**Calculated electron affinity and band gap of films that contain boron**

The table lists 14 films that contain boron together with their electron affinity and band gap. All values were calculated with r2SCAN in GPAW 26.7.0.

| crystal | crystal structure | film | electron affinity (eV) | band gap (eV) |
|---|---|---|---|---|
| NaBF4(001) | Cmcm | 10.4 Å | 0.89 | 8.855 |
| BN(10-10) | wurtzite | 8.8 Å | 2.25 | 4.295 |
| AlB2N3(010) | Cc | 12.1 Å | 2.45 | 3.046 |
| AlBN2(010) | Cm | 6.7 Å | 2.65 | 2.513 |
| LiBC(11-20) | P6_3/mmc | 6.9 Å | 3.24 | 1.352 |
| BPS4(100) | I-4 | 10.6 Å | 3.35 | 2.409 |
| InBP2(11-20) | P3m1 | 7.2 Å | 4.16 | 0.865 |
| B2PN(11-20) | R3m | 8.6 Å | 4.43 | 0.581 |
| Al2BAsP2(100) | Imm2 | 9.2 Å | 4.55 | 1.181 |
| B3P2N(100) | Imm2 | 7.5 Å | 4.60 | 1.219 |
| B3SbAs2(010) | Imm2 | 10.5 Å | 4.65 | 0.213 |
| BAs(110) | zinc blende | 6.8 Å | 4.75 | 0.739 |
| AlB3P2N2(010) | Cm | 4.6 Å | 4.81 | 0.703 |
| BP(110) | zinc blende | 14.4 Å | 5.09 | 0.597 |

There is a general trend between the band gap and the electron affinity. It is not strict, but a larger band gap mostly means a smaller electron affinity. BAs(110) and B2PN(11-20) run against this tendency. Although BAs(110) has the larger band gap (0.739 eV, compared with 0.581 eV for B2PN(11-20)), its electron affinity of 4.75 eV is larger than the 4.43 eV of B2PN(11-20). We find the same kind of exception for B3P2N(100) and InBP2(11-20). Here B3P2N(100) has the larger band gap, 1.219 eV compared with 0.865 eV. Its electron affinity should then follow the tendency. Instead, the electron affinity of B3P2N(100) is larger, at 4.60 eV compared with 4.16 eV for InBP2(11-20). For NaBF4(001) the band gap is 8.855 eV, the largest value in the table. For B3SbAs2(010) it is 0.213 eV, the smallest value.